This section collects band gap and formation energy for 9 crystals of space group P-1. The values are results of PBEsol calculations carried out with the unnamed plane-wave code.

| crystal | band gap (eV) | formation energy (eV/atom) |
|---|---|---|
| CsKAs2F12 | 5.41 | -2.4730 |
| Ta2NiO6 | 0.91 | -2.2778 |
| Sr2SeSO6 | 3.45 | -2.1223 |
| ZrGe2SnO8 | 2.58 | -2.0559 |
| SiGe2SnO8 | 1.80 | -1.9435 |
| ZrHfTi2Si4 | 0.00 | -0.8820 |
| RuP4 | 1.06 | -0.5309 |
| RuAs4 | 0.37 | -0.1914 |
| RuSb4 | 0.00 | -0.0318 |

Of all entries, CsKAs2F12 shows the lowest formation energy, -2.4730 eV/atom, and RuSb4 the highest, -0.0318 eV/atom. The band gap and the formation energy tend to move in opposite directions: a larger band gap usually comes with a lower formation energy. Not every pair follows the rule. For ZrGe2SnO8 the band gap is 2.58 eV and for Ta2NiO6 it is 0.91 eV, yet the formation energy of ZrGe2SnO8 (-2.0559 eV/atom) is higher than that of Ta2NiO6 (-2.2778 eV/atom). Each step down the group in the series RuP4 -0.5309 eV/atom, RuAs4 -0.1914 eV/atom, RuSb4 -0.0318 eV/atom brings a higher value of the formation energy. The 3 crystals that contain ruthenium have a mean formation energy of -0.2514 eV/atom, the others one of -1.9591 eV/atom.

Not every crystal considered here is necessarily one that can be made. The calculations do not decide this, and some of the structures exist only on paper.